### Values of density and mean nearest-neighbour distance for crystals of space group P-3m1 that contain selenium

For 11 crystals of space group P-3m1 that contain selenium, the density and mean nearest-neighbour distance were computed with rev-vdW-DF2 using VASP 6.6.1, and the results are given in the table. As a quantity determined by the formula, the mean atomic mass is not among the calculated results.

| crystal | density (g/cm³) | mean nearest-neighbour distance (Å) | mean atomic mass (u) |
|---|---|---|---|
| Pb3Te2Se | 8.1 | 3.176 | 159.3 |
| Bi4P2Se3 | 7.7 | 2.878 | 126.1 |
| TaMoTe3Se | 8.2 | 2.709 | 123.1 |
| Ba2Bi2Se5 | 6.3 | 3.083 | 120.8 |
| SnTeSe | 6.5 | 2.909 | 108.4 |
| WMoTeSe3 | 8.2 | 2.579 | 107.4 |
| NbPt2Se6 | 8.2 | 2.560 | 106.3 |
| HfSeS | 6.9 | 2.586 | 96.5 |
| VPtSe4 | 7.5 | 2.525 | 93.7 |
| Zr2VSe6 | 5.6 | 2.636 | 78.6 |
| Zr3Se4S2 | 5.0 | 2.653 | 72.6 |

Of the crystals listed, Pb3Te2Se has the largest mean nearest-neighbour distance, at 3.176 Å, and VPtSe4 has the smallest, at 2.525 Å. Across the table, the mean nearest-neighbour distance is usually larger where the mean atomic mass is higher. Compared with Zr3Se4S2, NbPt2Se6 has a higher mean atomic mass (106.3 u versus 72.6 u) but a smaller mean nearest-neighbour distance (2.560 Å versus 2.653 Å), contrary to the general pattern.